The following values of net spin moments per atom were obtained from r2SCAN+rVV10 calculations in VASP for 8 crystals of space group R3m. Before these calculations, the structures were relaxed with rev-vdW-DF2. The column of mean atomic mass requires no calculation, as it is determined by the formula.

```
crystal      net moment per atom (μB)  mean atomic mass (u)
Fe2AsI                           1.37                    78
MnBi2Te2Se2                      0.71                   127
Co2NF                            0.67                    38
Co2PF                            0.66                    42
MnSnS3                           0.62                    54
VGe2Bi                           0.44                   101
FeSnS3                           0.30                    54
Mn2SbBr                          0.00                    78
```

The largest net spin moment per atom in the table belongs to Fe2AsI, at 1.37 μB, and the smallest to Mn2SbBr, at 0.00 μB. There is no clear tendency linking the mean atomic mass to the net spin moment per atom here.